# Calculated density, density of states near the Fermi level and maximum zone-centre phonon frequency without LO shift of crystals that contain germanium

Below are 9 crystals that contain germanium. For each one, CP2K calculations at the PBEsol level give the density, density of states near the Fermi level and maximum zone-centre phonon frequency without LO shift shown.

```
crystal   structure  density (g/cm³)  DOS within 0.2 eV of the Fermi level (states/eV per atom)  max. phonon at Γ, no LO shift (cm⁻¹)
TaGe      rock salt            11.81                                                        0.6                                243.74
Hf2Si3Ge         C2             8.73                                                        0.3                                357.43
MoGe2        I4/mmm             8.65                                                        0.3                                255.73
AlNi4Ge3      Im-3m             7.97                                                        0.4                                284.06
GeSnPb6       P-42m             7.64                                                        0.2                                158.46
BaPd2GeP       P4mm             7.49                                                        0.5                                256.58
CdGeBiN        P3m1             7.20                                                        0.2                                579.44
V2Si3Ge          C2             5.49                                                        0.5                                441.46
CaYGeH        P-6m2             3.80                                                        0.1                               1191.70
```

TaGe has the highest density in the table, 11.81 g/cm³, and CaYGeH has the lowest, 3.80 g/cm³. In general, a higher maximum zone-centre phonon frequency without LO shift goes with a lower density in this table. Hf2Si3Ge and GeSnPb6 go against the tendency. The maximum zone-centre phonon frequency without LO shift of Hf2Si3Ge is higher (357.43 cm⁻¹, compared with 158.46 cm⁻¹), and still its density is higher: 8.73 g/cm³ compared with 7.64 g/cm³.